The table below lists the formation energy and minimum direct gap of 13 crystals of three elements, all calculated with PBEsol in GPAW.

```
crystal,formation energy (eV/atom),minimum direct gap (eV)
Ge2SnC3 (Imm2),0.53,1.5
BiAsS4 (I4_1/a),-0.02,0.5
Ge5SnN8 (R-3m),-0.04,1.3
Al2Ga3Sb5 (Imm2),-0.12,0.5
K2PtH4 (I4/mmm),-0.42,2.6
K2SeBr6 (Fm-3m),-1.07,1.9
Mg4CdS5 (P3m1),-1.27,2.1
NaLuS2 (R-3m),-1.86,3.1
NbCuO3 (Cmcm),-1.89,0.2
Mg3NF3 (Pm-3m),-2.58,3.7
Ca3P2O8 (R-3m),-2.91,5.6
ZrHfO4 (C2/m),-3.51,3.6
YScO3 (C2/m),-3.55,3.8
```

Broadly, the crystals with a larger minimum direct gap are the ones with a lower formation energy, though there are exceptions. Ge2SnC3 and NbCuO3 go against it. The minimum direct gap of Ge2SnC3 is larger than that of NbCuO3 (1.5 eV and 0.2 eV), but the formation energy of Ge2SnC3 is higher: 0.53 eV/atom compared with −1.89 eV/atom. The largest minimum direct gap here belongs to Ca3P2O8, at 5.6 eV. The smallest minimum direct gap belongs to NbCuO3, at 0.2 eV.